Calculated substitution energy, change in volume per atom and distance to the site's neighbours: cadmium-doped crystals

Each row is one of 15 cadmium-doped crystals, with its substitution energy, change in volume per atom and distance to the site's neighbours as calculated with PET-MAD-S 1.6 in UPET 0.3.1.

```
crystal        crystal structure                      defect  substitution energy (eV)  change in volume (%)  mean distance to neighbours (Å)
MgZnO2                      P3m1  Cd-doped, cell of 32 atoms                      3.58                 2.047                             2.15
AlGa3PN3                    P3m1  Cd-doped, cell of 32 atoms                      1.63                 2.232                             2.20
LiZrSiP                   P4/nmm  Cd-doped, cell of 32 atoms                      1.46                 1.527                             2.60
AlPd                       P2_13  Cd-doped, cell of 32 atoms                      1.36                 1.458                             2.72
Al2In2AsP3                  Pmm2  Cd-doped, cell of 32 atoms                      1.23                 1.319                             2.56
AlGaIn2As4                  Pmm2  Cd-doped, cell of 32 atoms                      0.71                 1.039                             2.62
Mg4Ag3Au                   Im-3m  Cd-doped, cell of 32 atoms                      0.41                 0.397                             2.89
AlInSbP                     P3m1  Cd-doped, cell of 36 atoms                      0.18                −0.669                             2.67
InCuSe2                    I-42d  Cd-doped, cell of 32 atoms                      0.18                −0.170                             2.63
LaTl3                 Cu3Au type  Cd-doped, cell of 32 atoms                      0.14                −0.478                             3.39
LaAg2                       Imma  Cd-doped, cell of 24 atoms                     −0.19                 0.502                             3.18
Ag6Au7                      R-3m  Cd-doped, cell of 52 atoms                     −0.50                 0.212                             3.24
CuSe2                       Pnnm  Cd-doped, cell of 24 atoms                     −0.51                 3.433                             2.77
Li3Mg2                      P3m1  Cd-doped, cell of 40 atoms                     −0.69                −1.555                             3.03
Ag2HgSnTe2Se2               Fmm2  Cd-doped, cell of 32 atoms                     −0.87                −0.126                             2.77
```

Broadly, crystals with a higher substitution energy have a smaller distance to the site's neighbours, though not every pair follows this. One exception is Cd-doped LaTl3 against Cd-doped Ag2HgSnTe2Se2: Cd-doped LaTl3 has the higher substitution energy (0.14 eV against −0.87 eV), yet its distance to the site's neighbours is larger, 3.39 Å against 2.77 Å.

Energies of the defects are for atoms exchanged with the pure elements, and the defects are neutral.